**Mean nearest-neighbour distance and surface energy calculated for films that contain silver**

The following table contains calculated values of mean nearest-neighbour distance and surface energy for 10 films that contain silver. The calculations were carried out in UPET with PET-OMAD-S.

| crystal | crystal structure | film | mean nearest-neighbour distance (Å) | surface energy (J/m²) |
|---|---|---|---|---|
| AgGaS2(110) | I-42d | 4.0 Å | 2.2668 | 0.360 |
| Li3Ag2(110) | P4/mmm | 6.7 Å | 2.6537 | 0.659 |
| LiAg(10-10) | R-3m | 6.8 Å | 2.6519 | 0.737 |
| CuAg2Sn(010) | P2_1/m | 4.5 Å | 2.6850 | 0.834 |
| CdAg(110) | CsCl type | 7.0 Å | 2.8575 | 0.842 |
| MgAg(10-10) | R-3m | 6.1 Å | 2.7829 | 0.904 |
| AgAu(101) | P4/mmm | 11.7 Å | 2.8492 | 0.986 |
| ZnAg3(111) | Cu3Au type | 6.9 Å | 2.8047 | 0.994 |
| AlAg8(100) | I4/mmm | 4.3 Å | 2.7470 | 1.258 |
| MgAg2(001) | Immm | 4.4 Å | 2.8310 | 1.267 |

In general, the mean nearest-neighbour distance tends to be larger where the surface energy is higher. This is a tendency, not a strict rule. The trend does not hold everywhere. Compared with CdAg(110), AlAg8(100) has a higher surface energy (1.258 J/m² against 0.842 J/m²), but its mean nearest-neighbour distance is smaller (2.7470 Å against 2.8575 Å).